Table of densities of states near the Fermi level for crystals of two elements

For 8 crystals of two elements I calculated the densities of states near the Fermi level with PBE, using FLEUR MaX-R8.1, and collected the results below. The crystal structures were relaxed with PBEsol beforehand. Mean atomic mass comes from the formula alone, not from the calculations.

| crystal | DOS within 0.2 eV of the Fermi level (states/eV per atom) | mean atomic mass (u) |
|---|---|---|
| ZrPb3 (I4/mmm) | 0.6 | 178.2 |
| In7Bi (P-6m2) | 0.5 | 126.6 |
| Ta2Ga3 (P4/m) | 0.5 | 114.2 |
| LaZn2 (P6/mmm) | 0.8 | 89.9 |
| CaPd2 (cubic Laves) | 0.6 | 84.3 |
| Ni3Ge2 (P-6m2) | 0.5 | 64.3 |
| TiCu (Pmma) | 1.2 | 55.7 |
| MnO2 (rutile) | 0.2 | 29.0 |

I don't see any clear relation between density of states near the Fermi level and mean atomic mass in this table. The highest density of states near the Fermi level belongs to TiCu (1.2 states/eV per atom), the lowest to MnO2 (0.2 states/eV per atom).